Minimum direct gaps of crystals that contain boron

The values of minimum direct gaps below were calculated, not measured. They cover 7 crystals that contain boron and were obtained with mBJ in VASP. The geometries used here were relaxed with PBEsol first. The mean atomic mass comes directly from the formula, not from the calculations.

| crystal | mean atomic mass (u) | minimum direct gap (eV) |
|---|---|---|
| BN (wurtzite) | 12 | 9.673 |
| Al5BN6 (P3m1) | 19 | 4.978 |
| AlBN2 (Cm) | 16 | 4.244 |
| ScAlB2N4 (Pm) | 19 | 3.487 |
| ScAl2BN4 (Pm) | 21 | 3.452 |
| Al4InBN6 (P3m1) | 26 | 1.812 |
| AlB2AsP2 (I-4m2) | 31 | 1.365 |

The minimum direct gap and the mean atomic mass tend to move in opposite directions. The tendency does not hold for Al5BN6 and AlBN2. Al5BN6 has a larger minimum direct gap (4.978 eV vs. 4.244 eV). Its mean atomic mass is nonetheless higher (19 u vs. 16 u).